### Calculated elastic constant C13, formation energy and volume per atom for a set of crystals of space group P4/mmm

Below are 10 crystals of space group P4/mmm with their elastic constant C13, formation energy and volume per atom. The values were calculated with PET-OMat-S, using UPET.

```
crystal    C13 (GPa)  formation energy (eV/atom)  volume per atom (Å³)
Na4Mg2CS2       12.8                      -0.162                  20.7
Sn4Te2SeS       15.9                      -0.306                  29.8
MgCuBiBr        19.4                      -0.129                  24.6
Mn2Cr2C         57.0                       0.059                  10.6
Y3InN4          90.8                      -1.268                  14.4
YHfN2           91.3                      -1.756                  13.0
Ti3Ni2Mo        99.2                      -0.309                  14.4
ZrVN2          105.9                      -1.320                  10.7
Fe2PdPt        130.1                      -0.150                  13.9
TiNb2N3        140.4                      -1.186                  10.6
```

In most cases, the crystal with the larger volume per atom has the lower elastic constant C13. Not every pair follows the tendency. Fe2PdPt has a larger volume per atom than Mn2Cr2C (13.9 Å³ against 10.6 Å³), yet its elastic constant C13 of 130.1 GPa is higher than the 57.0 GPa of Mn2Cr2C. Averaged over the 4 crystals that contain nitrogen, the volume per atom is 12.2 Å³, against 19.0 Å³ for the rest.